**Table of distance to the site's neighbours and substitution energy: chlorine-doped crystals**

The table lists distance to the site's neighbours and substitution energy for 9 chlorine-doped crystals. All values were calculated with PBEsol in VASP.

| crystal | crystal structure | defect | mean distance to neighbours (Å) | substitution energy (eV) |
|---|---|---|---|---|
| Ti2N | I4_1/amd | Cl-doped, cell of 30 atoms | 2.24 | 4.189 |
| Al3GaO6 | R3 | Cl-doped, cell of 40 atoms | 2.27 | 7.304 |
| CoS2 | Pa-3 | Cl-doped, cell of 24 atoms | 2.39 | 0.710 |
| Zr3O | R-3c | Cl-doped, cell of 32 atoms | 2.43 | 4.520 |
| MoS2 | – | Cl-doped, sheet, cell of 36 atoms | 2.48 | 1.290 |
| InAgO2 | R-3m | Cl-doped, cell of 28 atoms | 2.53 | 1.995 |
| TaSeS | – | Cl-doped, sheet, cell of 36 atoms | 2.57 | -0.631 |
| PbO2 | rutile | Cl-doped, cell of 24 atoms | 2.60 | 0.600 |
| TaS2 | – | Cl-doped, sheet, cell of 36 atoms | 2.66 | -0.484 |

2.66 Å for Cl-doped TaS2 is the largest distance to the site's neighbours listed. The smallest is 2.24 Å, for Cl-doped Ti2N. Sorting by substitution energy brings out an inverse trend. A higher substitution energy generally means a smaller distance to the site's neighbours. The tendency does not always hold. For Cl-doped InAgO2, the substitution energy is higher than for Cl-doped CoS2 (1.995 eV against 0.710 eV), and still its distance to the site's neighbours is larger (2.53 Å against 2.39 Å). Neutral defects only. Exchanged atoms come from or go to the pure elements.